This table collects calculated longitudinal speed of sound, Debye temperature and Poisson's ratio for 8 crystals of space group Cmmm that contain oxygen. The calculations were carried out in UPET with PET-OMat-S. The column for mean atomic mass follows from the formula alone and did not need any calculation.

```json
[
  {"crystal": "Cu2PbO3", "mean atomic mass (u)": 63.71, "longitudinal speed of sound (km/s)": 4.4, "elastic Debye temperature (K)": 308.3, "Poisson's ratio": 0.333},
  {"crystal": "Ta3WO8", "mean atomic mass (u)": 71.22, "longitudinal speed of sound (km/s)": 6.0, "elastic Debye temperature (K)": 452.0, "Poisson's ratio": 0.311},
  {"crystal": "Ta3RuO8", "mean atomic mass (u)": 64.33, "longitudinal speed of sound (km/s)": 6.2, "elastic Debye temperature (K)": 466.0, "Poisson's ratio": 0.324},
  {"crystal": "Hf3VO8", "mean atomic mass (u)": 59.53, "longitudinal speed of sound (km/s)": 6.5, "elastic Debye temperature (K)": 514.0, "Poisson's ratio": 0.316},
  {"crystal": "ZrHf2VO8", "mean atomic mass (u)": 52.26, "longitudinal speed of sound (km/s)": 6.9, "elastic Debye temperature (K)": 535.1, "Poisson's ratio": 0.294},
  {"crystal": "NbRuO4", "mean atomic mass (u)": 43.00, "longitudinal speed of sound (km/s)": 7.2, "elastic Debye temperature (K)": 525.6, "Poisson's ratio": 0.338},
  {"crystal": "MoTe2O9", "mean atomic mass (u)": 41.26, "longitudinal speed of sound (km/s)": 7.7, "elastic Debye temperature (K)": 627.3, "Poisson's ratio": 0.206},
  {"crystal": "VGeO4", "mean atomic mass (u)": 31.26, "longitudinal speed of sound (km/s)": 8.5, "elastic Debye temperature (K)": 734.7, "Poisson's ratio": 0.266}
]
```

VGeO4 comes out with the highest longitudinal speed of sound in the table, 8.5 km/s, whilst Cu2PbO3 has the lowest longitudinal speed of sound, 4.4 km/s. Crystals whose Debye temperature is higher mostly turn out to have a higher longitudinal speed of sound as well. ZrHf2VO8 and NbRuO4 are a case where the tendency fails, since ZrHf2VO8 has the higher Debye temperature (535.1 K compared with 525.6 K) but a longitudinal speed of sound that is lower (6.9 km/s compared with 7.2 km/s).